# A table of mean nearest-neighbour distances for crystals that contain nickel

Unnamed-code calculations at the r2SCAN level supplied the mean nearest-neighbour distances of the 14 crystals that contain nickel collected here. One column stands apart: the mean atomic mass follows from the composition, not from the calculations.

```
crystal,structure,mean atomic mass (u),mean nearest-neighbour distance (Å)
Ni2BC,Cc,35.1,1.77
NiCuO2,P-4m2,38.6,1.89
BaY2NiO5,Immm,50.4,2.21
Nb2CoNi2Si4,P3m1,52.7,2.35
Al4Ni5Cu7,P-43m,52.9,2.45
NiRuSi2,Pmn2_1,54.0,2.33
TaNi6Si4,P-6m2,58.7,2.28
Ni3PtSi4,Pmc2_1,60.4,2.30
NiSnC,half-Heusler,63.1,2.39
AlNiRu2,F-43m,72.0,2.56
TiNi6Ir2Si3,Pm,72.4,2.35
HfAlNi2,Heusler,80.7,2.62
NiPt,CsCl type,126.9,2.56
NiRhPb4,I422,165.1,2.89
```

Ni2BC has the smallest mean nearest-neighbour distance in the set, 1.77 Å, while that of NiRhPb4 is the largest, at 2.89 Å. In most rows, mean nearest-neighbour distance and mean atomic mass move together: a larger mean nearest-neighbour distance usually comes with a higher mean atomic mass. One pair that goes against it is Nb2CoNi2Si4 and TaNi6Si4. Although Nb2CoNi2Si4 has the larger mean nearest-neighbour distance, 2.35 Å compared with 2.28 Å, its mean atomic mass of 52.7 u is lower than the 58.7 u of TaNi6Si4. Al4Ni5Cu7 and Ni3PtSi4 likewise do not follow the rule. The mean nearest-neighbour distance of Al4Ni5Cu7 is 2.45 Å and thus larger than that of Ni3PtSi4 at 2.30 Å, whereas the mean atomic mass of Al4Ni5Cu7, 52.9 u, is lower than that of Ni3PtSi4, 60.4 u.